### Calculated substitution energy and distance to the site's neighbours of yttrium-doped crystals

The table lists the substitution energy and distance to the site's neighbours of 12 yttrium-doped crystals. All values were calculated with r2SCAN+D3(BJ) in the unnamed plane-wave code.

```json
[
  {"crystal": "Sb2Te3", "crystal structure": "R-3m", "defect": "Y-doped, cell of 35 atoms", "substitution energy (eV)": -3.70, "mean distance to neighbours (Å)": 3.0758},
  {"crystal": "SnO", "crystal structure": "P4/nmm", "defect": "Y-doped, cell of 32 atoms", "substitution energy (eV)": -3.47, "mean distance to neighbours (Å)": 2.2038},
  {"crystal": "SrO2", "crystal structure": "Cmcm", "defect": "Y-doped, cell of 36 atoms", "substitution energy (eV)": -1.90, "mean distance to neighbours (Å)": 2.3784},
  {"crystal": "InSe", "crystal structure": "P-6m2", "defect": "Y-doped, cell of 32 atoms", "substitution energy (eV)": -1.46, "mean distance to neighbours (Å)": 2.7877},
  {"crystal": "MgZn2O3", "crystal structure": "Pmm2", "defect": "Y-doped, cell of 48 atoms", "substitution energy (eV)": -0.54, "mean distance to neighbours (Å)": 2.1317},
  {"crystal": "Hf2TeSeS2", "crystal structure": "P3m1", "defect": "Y-doped, cell of 24 atoms", "substitution energy (eV)": -0.35, "mean distance to neighbours (Å)": 2.7407},
  {"crystal": "La2O3", "crystal structure": "Ia-3", "defect": "Y-doped, cell of 40 atoms", "substitution energy (eV)": -0.34, "mean distance to neighbours (Å)": 2.3189},
  {"crystal": "ScNbO4", "crystal structure": "P2/c", "defect": "Y-doped, cell of 24 atoms", "substitution energy (eV)": -0.18, "mean distance to neighbours (Å)": 2.2437},
  {"crystal": "MoSe2", "crystal structure": "P6_3/mmc", "defect": "Y-doped, cell of 24 atoms", "substitution energy (eV)": 0.34, "mean distance to neighbours (Å)": 2.7100},
  {"crystal": "Sc7InN8", "crystal structure": "C2/m", "defect": "Y-doped, cell of 48 atoms", "substitution energy (eV)": 0.86, "mean distance to neighbours (Å)": 2.3208},
  {"crystal": "WS2", "crystal structure": "P6_3/mmc", "defect": "Y-doped, cell of 24 atoms", "substitution energy (eV)": 1.02, "mean distance to neighbours (Å)": 2.5773},
  {"crystal": "ThBaBr6", "crystal structure": "Pmma", "defect": "Y-doped, cell of 32 atoms", "substitution energy (eV)": 2.21, "mean distance to neighbours (Å)": 3.0809}
]
```

The distance to the site's neighbours and the substitution energy do not appear to be related in any clear way in these data. Across the table, the distance to the site's neighbours is largest for Y-doped ThBaBr6 and smallest for Y-doped MgZn2O3. The two values are 3.0809 Å and 2.1317 Å. The defects are neutral. Their energies refer to atoms exchanged with the pure elements.